Calculated values of longitudinal speed of sound and Young's modulus for crystals that contain arsenic

We calculated the longitudinal speed of sound and Young's modulus of 11 crystals that contain arsenic with PET-OMat-S in UPET. The table reports the results. Unlike the other columns, the mean atomic mass requires no calculation beyond the formula.

| crystal | structure | longitudinal speed of sound (km/s) | Young's modulus (GPa) | mean atomic mass (u) |
|---|---|---|---|---|
| Ga4SbAs2P | P-42m | 4.673 | 92 | 72.7 |
| Al2InAs3 | P3m1 | 4.929 | 84 | 65.6 |
| Ga5InAs5P | Cm | 4.624 | 89 | 72.4 |
| AlGa5In2As8 | Cm | 4.513 | 82 | 75.3 |
| NbAs2 | C2/m | 5.306 | 173 | 80.9 |
| CaMnBiAs | I4/mmm | 3.414 | 59 | 94.7 |
| MnAs2O6 | P-31m | 6.558 | 168 | 33.4 |
| CdSnAs2 | I-42d | 3.562 | 50 | 95.2 |
| Al3BAs2P2 | Fmm2 | 7.056 | 136 | 37.9 |
| SrMnBiAs | I4/mmm | 2.596 | 44 | 106.6 |
| Mo6As5P | P-62m | 6.297 | 283 | 81.8 |

The Young's modulus ranges from 44 GPa for SrMnBiAs to 283 GPa for Mo6As5P. As a rule, a higher Young's modulus goes with a higher longitudinal speed of sound, though the rule need not hold for every pair. Compare NbAs2 with Al3BAs2P2. The Young's modulus is 173 GPa for NbAs2 and 136 GPa for Al3BAs2P2. The longitudinal speed of sound, however, is 5.306 km/s for NbAs2 and 7.056 km/s for Al3BAs2P2, so it is lower for NbAs2.